Each row holds one of 14 crystals that contain tungsten, together with its density, elastic constant C44, Debye temperature and longitudinal speed of sound. The values come from MACE-MPA-0 calculations run in MACE.

```json
[
  {"crystal": "SrNiWAs2", "structure": "I-4m2", "density (g/cm³)": 7.8, "C44 (GPa)": 18, "elastic Debye temperature (K)": 215, "longitudinal speed of sound (km/s)": 3.7},
  {"crystal": "CoWGe", "structure": "P3_112", "density (g/cm³)": 13.0, "C44 (GPa)": 42, "elastic Debye temperature (K)": 201, "longitudinal speed of sound (km/s)": 4.6},
  {"crystal": "YTaW4", "structure": "F-43m", "density (g/cm³)": 14.9, "C44 (GPa)": 80, "elastic Debye temperature (K)": 277, "longitudinal speed of sound (km/s)": 4.6},
  {"crystal": "RuWGe2", "structure": "Heusler", "density (g/cm³)": 12.2, "C44 (GPa)": 22, "elastic Debye temperature (K)": 252, "longitudinal speed of sound (km/s)": 4.8},
  {"crystal": "Ta3W3N4", "structure": "P4mm", "density (g/cm³)": 16.3, "C44 (GPa)": 72, "elastic Debye temperature (K)": 359, "longitudinal speed of sound (km/s)": 5.1},
  {"crystal": "ZrHfW2N4", "structure": "P-6m2", "density (g/cm³)": 13.1, "C44 (GPa)": 78, "elastic Debye temperature (K)": 412, "longitudinal speed of sound (km/s)": 5.2},
  {"crystal": "Ba2CaWO6", "structure": "Fm-3m", "density (g/cm³)": 6.4, "C44 (GPa)": 53, "elastic Debye temperature (K)": 409, "longitudinal speed of sound (km/s)": 5.4},
  {"crystal": "Nb3W2Mo", "structure": "P3m1", "density (g/cm³)": 12.1, "C44 (GPa)": 112, "elastic Debye temperature (K)": 335, "longitudinal speed of sound (km/s)": 5.6},
  {"crystal": "TiAl3Co3W", "structure": "R-3m", "density (g/cm³)": 7.7, "C44 (GPa)": 55, "elastic Debye temperature (K)": 419, "longitudinal speed of sound (km/s)": 5.7},
  {"crystal": "WMoSiC", "structure": "P3m1", "density (g/cm³)": 10.6, "C44 (GPa)": 88, "elastic Debye temperature (K)": 409, "longitudinal speed of sound (km/s)": 5.7},
  {"crystal": "Ta2VWC2", "structure": "P3m1", "density (g/cm³)": 13.3, "C44 (GPa)": 101, "elastic Debye temperature (K)": 435, "longitudinal speed of sound (km/s)": 5.8},
  {"crystal": "NbWC", "structure": "P4/nmm", "density (g/cm³)": 12.0, "C44 (GPa)": 113, "elastic Debye temperature (K)": 465, "longitudinal speed of sound (km/s)": 6.3},
  {"crystal": "TaWC2", "structure": "P4/mmm", "density (g/cm³)": 14.9, "C44 (GPa)": 120, "elastic Debye temperature (K)": 494, "longitudinal speed of sound (km/s)": 6.4},
  {"crystal": "WMo3N4", "structure": "P-6m2", "density (g/cm³)": 11.0, "C44 (GPa)": 195, "elastic Debye temperature (K)": 675, "longitudinal speed of sound (km/s)": 8.0}
]
```

A higher longitudinal speed of sound usually goes with a higher Debye temperature in this table, with some exceptions. Not every pair follows this. Nb3W2Mo has a higher longitudinal speed of sound than ZrHfW2N4, 5.6 km/s against 5.2 km/s, yet its Debye temperature is lower: 335 K against 412 K.

A mean longitudinal speed of sound of 6.4 km/s is found for the 3 crystals that contain molybdenum, and one of 5.2 km/s for all others. Of all entries, WMo3N4 has the highest longitudinal speed of sound (8.0 km/s) and SrNiWAs2 the lowest (3.7 km/s).